# Calculated elastic constant C12, longitudinal speed of sound and density for crystals of space group P3m1

For 14 crystals of space group P3m1 we computed the elastic constant C12, longitudinal speed of sound and density with PBEsol in the unnamed code, and the results are collected in the table.

```
crystal    C12 (GPa)  longitudinal speed of sound (km/s)  density (g/cm³)
AgAuPd2Sn      121.6                                3.72             11.5
In2SbP          36.7                                3.94              5.3
InSbAsN         78.7                                4.05              6.1
Zn4Te2SeS       41.9                                4.16              5.4
GaIn2As3        38.0                                4.23              5.5
Ga5InAs6        43.7                                4.61              5.4
AlWAsC         150.8                                5.11              7.8
Al2InAs2P       46.3                                5.39              4.1
AlGa2AsP2       49.1                                6.00              4.0
HfMoPC         133.1                                6.28              9.8
TaNb2MoC2      152.2                                6.48             10.1
Hf2TiC2N       129.8                                6.91             10.9
HfNbMo2N4      226.7                                7.12             10.4
TiNb4CN4       204.0                                8.56              7.7
```

If you compare two crystals from the table, the one with the higher longitudinal speed of sound usually also has the higher elastic constant C12. Compare GaIn2As3 with AgAuPd2Sn. Although GaIn2As3 has a higher longitudinal speed of sound (4.23 km/s versus 3.72 km/s), its elastic constant C12 is lower (38.0 GPa versus 121.6 GPa). HfNbMo2N4 has the highest elastic constant C12 in the table, at 226.7 GPa, and In2SbP has the lowest elastic constant C12, at 36.7 GPa.